This update covers 12 films with (001) faces, with the mean nearest-neighbour distance and surface energy of each calculated with PET-OMat-S in UPET 0.3.1.

<table>
<tr><th>crystal</th><th>crystal structure</th><th>film</th><th>mean nearest-neighbour distance (Å)</th><th>surface energy (J/m²)</th></tr>
<tr><td>Co(001)</td><td>fcc</td><td>5.3 Å</td><td>2.4665</td><td>2.618</td></tr>
<tr><td>VNi2(001)</td><td>Immm</td><td>7.5 Å</td><td>2.4855</td><td>2.515</td></tr>
<tr><td>Ti7C2N5(001)</td><td>C2/m</td><td>13.2 Å</td><td>2.0459</td><td>2.082</td></tr>
<tr><td>WP(001)</td><td>Pnma</td><td>12.5 Å</td><td>2.4539</td><td>2.003</td></tr>
<tr><td>TaNb2(001)</td><td>Fmmm</td><td>21.1 Å</td><td>2.8212</td><td>1.922</td></tr>
<tr><td>WSiGe(001)</td><td>Cmcm</td><td>7.0 Å</td><td>2.5821</td><td>1.696</td></tr>
<tr><td>Ru2Sb2TeS(001)</td><td>P2_1</td><td>18.0 Å</td><td>2.4784</td><td>1.370</td></tr>
<tr><td>OsS2(001)</td><td>Pa-3</td><td>5.7 Å</td><td>2.2698</td><td>1.315</td></tr>
<tr><td>CoIrSiGe(001)</td><td>P2_1</td><td>4.7 Å</td><td>2.4117</td><td>1.137</td></tr>
<tr><td>VC(001)</td><td>rock salt</td><td>22.6 Å</td><td>2.0462</td><td>0.995</td></tr>
<tr><td>LaNiBN(001)</td><td>P4/nmm</td><td>7.4 Å</td><td>1.9054</td><td>0.729</td></tr>
<tr><td>Cr3Te4(001)</td><td>C2/m</td><td>6.1 Å</td><td>2.5701</td><td>0.606</td></tr>
</table>

Of the crystals in the table, Co(001) has the highest surface energy, at 2.618 J/m², and Cr3Te4(001) the lowest, at 0.606 J/m². The surface energy and the mean nearest-neighbour distance don't seem to be connected in any clear way here.